## Band gaps calculated for crystals of four elements

Calculations with r2SCAN+rVV10 in VASP 6.6.1 give the band gaps of the 10 crystals of four elements listed in the table below. The crystal structures had been relaxed beforehand with another method, PBE+D3(BJ). Unlike the other columns, the mean atomic mass is not calculated but follows from the formula alone.

```
crystal	structure	band gap (eV)	mean atomic mass (u)
Ga3In5Se6S2	P3m1	0.91	82.58
LuVAs2Cl2	Pm	0.68	74.44
TiNb2Se2S4	P-3m1	0.00	57.76
LaVAs2Cl2	Pm	0.50	68.43
TiWMo2S8	Pm	0.00	56.67
WMoTe2Se2	P3m1	0.70	115.49
TiPdMoSe6	Cm	0.00	80.45
TiWMo2Te8	Pm	0.00	120.37
Ca2CdSnCl8	P4mm	2.36	49.57
V2TeSeS2	P3m1	0.00	62.10
```

The 3 crystals that contain chlorine have a mean band gap of 1.18 eV, the others one of 0.23 eV. One looks in vain here for a clear link between the band gap and the mean atomic mass.